Table of work function and density of states near the Fermi level for films with (11-20) faces

We calculated the work function and density of states near the Fermi level of 14 films with (11-20) faces with PBE, using CP2K. The results are listed below. Structure relaxation was done separately, with PBEsol, before these runs.

| crystal | crystal structure | film | work function (eV) | DOS within 0.2 eV of the Fermi level (states/eV per atom) |
|---|---|---|---|---|
| TiRh(11-20) | WC type | 8.6 Å | 3.87 | 1.417 |
| Ti2Ga(11-20) | P6_3/mmc | 9.0 Å | 4.39 | 1.344 |
| LaNi2Si(11-20) | R-3m | 4.0 Å | 3.65 | 0.955 |
| AuPd(11-20) | WC type | 8.4 Å | 5.10 | 0.928 |
| Re(11-20) | hcp | 12.4 Å | 4.59 | 0.843 |
| BaPtSb(11-20) | P-6m2 | 9.1 Å | 3.46 | 0.807 |
| AlNi(11-20) | R-3m | 5.4 Å | 4.16 | 0.593 |
| MoN(11-20) | P6_3/mmc | 7.1 Å | 4.00 | 0.592 |
| Ni2BiAs(11-20) | P-6m2 | 3.8 Å | 4.09 | 0.585 |
| ZrNbC2(11-20) | R-3m | 4.8 Å | 3.71 | 0.533 |
| WN(11-20) | WC type | 10.0 Å | 4.52 | 0.471 |
| AgSbTe2(11-20) | R-3m | 6.4 Å | 4.60 | 0.437 |
| NbSiC2(11-20) | P6_3mc | 8.0 Å | 3.78 | 0.398 |
| HfTiCN(11-20) | R-3m | 7.8 Å | 3.25 | 0.317 |

No clear trend links the work function to the density of states near the Fermi level across these crystals. The mean density of states near the Fermi level is 0.416 states/eV per atom among the 3 crystals that contain carbon and 0.816 states/eV per atom among the rest.